The table below lists the effective hole mass and minimum direct gap of 6 crystals of space group P-3m1 that contain carbon, which I calculated with r2SCAN in VASP.

| crystal | hole mass (mₑ) | minimum direct gap (eV) |
|---|---|---|
| Sc3C2I | 0.396 | 0.9 |
| SrAl2C2 | 0.458 | 1.7 |
| CaAl2C2 | 0.472 | 2.2 |
| Zr2CN4 | 2.566 | 2.6 |
| MgAl2C2 | 0.611 | 3.4 |
| BeAl2C2 | 0.498 | 3.4 |

On the whole, the effective hole mass is larger where the minimum direct gap is larger. BeAl2C2 and Zr2CN4 go against this. BeAl2C2 has the larger minimum direct gap of the two, 3.4 eV compared with 2.6 eV, but its effective hole mass, 0.498 mₑ, is smaller than the 2.566 mₑ of Zr2CN4.